# Calculation record: lattice parameter a, elastic constant C11, longitudinal speed of sound and transverse speed of sound of crystals with the half-Heusler structure

Calculations with LDA in GPAW gave the lattice parameter a, elastic constant C11, longitudinal speed of sound and transverse speed of sound of 9 crystals with the half-Heusler structure, which the table reports.

| crystal | a (Å) | C11 (GPa) | longitudinal speed of sound (km/s) | transverse speed of sound (km/s) |
|---|---|---|---|---|
| ZrCoP | 5.59 | 340.58 | 6.850 | 3.7 |
| LiAlSi | 5.86 | 134.29 | 8.384 | 5.3 |
| LiAlGe | 5.91 | 126.83 | 6.312 | 4.0 |
| ScNiSb | 5.96 | 236.33 | 5.697 | 3.3 |
| HfPdSi | 5.96 | 230.73 | 5.134 | 2.6 |
| ZnGaAu | 5.96 | 117.62 | 3.457 | 1.0 |
| TiAlAu | 5.99 | 199.18 | 5.147 | 2.7 |
| LiAlSn | 6.32 | 86.46 | 4.935 | 3.0 |
| YPtSb | 6.47 | 189.09 | 4.385 | 2.4 |

In most cases, a higher longitudinal speed of sound goes with a smaller lattice parameter a. Compared with ZnGaAu, TiAlAu has a higher longitudinal speed of sound (5.147 km/s against 3.457 km/s) but a lattice parameter a that is larger (5.99 Å against 5.96 Å). This pair runs against the tendency. In the series LiAlSi 5.86 Å, LiAlGe 5.91 Å, LiAlSn 6.32 Å, one element moves down a group of the periodic table, and the lattice parameter a rises at every step.